Below are density of states near the Fermi level and defect formation energy for 10 nitrogen vacancies, as obtained from calculations with PBEsol in VASP 6.6.1.

| crystal | crystal structure | defect | DOS within 0.4 eV of the Fermi level (states/eV per atom) | defect formation energy (eV) |
|---|---|---|---|---|
| NbCr2MoN2 | P4mm | N vacancy (next to 1 Cr, 4 Mo and 1 Nb), cell of 23 atoms | 0.5 | 1.1 |
| Ti4MoN5 | C2/m | N vacancy (next to 2 Mo and 4 Ti), cell of 29 atoms | 0.4 | 1.9 |
| TiNb7N8 | Pmm2 | N vacancy (site 1 of 4), cell of 31 atoms | 0.3 | 3.2 |
| ZrHf2CN2 | P-3m1 | N vacancy, cell of 23 atoms | 0.3 | 3.5 |
| Ti5C2N3 | C2/m | N vacancy (site 2 of 2), cell of 29 atoms | 0.3 | 2.8 |
| ZrTiN2 | P4/mmm | N vacancy (next to 4 Ti and 2 Zr), +1.5% biaxial strain in the (001) plane, cell of 31 atoms | 0.4 | 2.7 |
| Zr4N3 | R3m | N vacancy (site 3 of 3), cell of 27 atoms | 0.5 | −0.5 |
| In3AsPN | P3m1 | N vacancy, cell of 23 atoms | 0.2 | 0.1 |
| HfTi3N4 | Pmmm | N vacancy (site 2 of 3), cell of 31 atoms | 0.4 | 3.0 |
| Nb6CN2 | P-3m1 | N vacancy, cell of 35 atoms | 0.5 | 3.7 |

The N vacancy in Nb6CN2 has the highest defect formation energy, at 3.7 eV. The N vacancy in Zr4N3 has the lowest, at −0.5 eV. Density of states near the Fermi level and defect formation energy show no consistent connection in these data. Separating the 3 crystals that contain carbon from the others gives mean defect formation energies of 3.3 eV and 1.6 eV, respectively.

Each defect is neutral, and the reference for its energy is the pure elements with which atoms are exchanged.